Calculated values of elastic constant C11 and density across crystals of four elements

This table collects the calculated elastic constant C11 and density of 13 crystals of four elements. LAMMPS serves for all calculations, which use rigid-ion Morse.

| crystal | structure | C11 (GPa) | density (g/cm³) |
|---|---|---|---|
| Sc4ZrTi2O12 | R-3 | 382.3 | 4.281 |
| BaCaZr2O6 | P4/mmm | 398.0 | 5.259 |
| Ca3TiCoO6 | R-3c | 180.5 | 3.999 |
| SrAl2SnO6 | P4/mmm | 238.9 | 5.710 |
| Mg4SiGeO8 | F-43m | 272.2 | 3.850 |
| ZrTiNi2O6 | R3 | 316.6 | 5.299 |
| ZrSi2SnO8 | I-4m2 | 461.4 | 5.027 |
| BaCaTiO4 | I4mm | 172.0 | 4.917 |
| LiAlSn2O6 | R3 | 315.1 | 5.779 |
| Ca3ZrTi2O9 | P4/mmm | 349.6 | 4.026 |
| Ba2TiSiO6 | Fm-3m | 167.5 | 6.154 |
| SrCaTi2O6 | Fm-3m | 271.0 | 4.517 |
| MgZnAl4O8 | F-43m | 280.4 | 4.128 |

No systematic connection between elastic constant C11 and density appears in these data. The 3 crystals that contain tin have a mean density of 5.505 g/cm³, and the remaining ones a mean density of 4.643 g/cm³. The density ranges from 3.850 g/cm³ for Mg4SiGeO8 to 6.154 g/cm³ for Ba2TiSiO6. These results say nothing about whether all the crystals can be made, and several of them are so far only hypothetical.